### Crystals of space group Pmn2_1 that contain phosphorus: calculated lattice parameter b and density

This table holds calculated values, not measured ones: the lattice parameter b and density of 7 crystals of space group Pmn2_1 that contain phosphorus, obtained with PBE+D3(BJ) in GPAW.

| crystal | b (Å) | density (g/cm³) |
|---|---|---|
| In2PBr | 11.094 | 4.848 |
| Bi2PICl2 | 10.828 | 5.822 |
| ZrPbPBr | 9.043 | 6.910 |
| GaInP2 | 8.056 | 4.464 |
| AlInP2 | 8.017 | 3.732 |
| Ga2AsP | 7.918 | 4.660 |
| Al2AsP | 7.870 | 3.085 |

The density ranges from 3.085 g/cm³ for Al2AsP to 6.910 g/cm³ for ZrPbPBr. On the whole, the density is higher where the lattice parameter b is larger, though not in every case.

In2PBr and ZrPbPBr go against this: with 11.094 Å against 9.043 Å, In2PBr has the larger lattice parameter b, while its density (4.848 g/cm³) is lower than that of ZrPbPBr (6.910 g/cm³). A similar lattice parameter b does not guarantee a similar density. Ga2AsP has 7.918 Å and Al2AsP has 7.870 Å, but their densities are 4.660 g/cm³ and 3.085 g/cm³.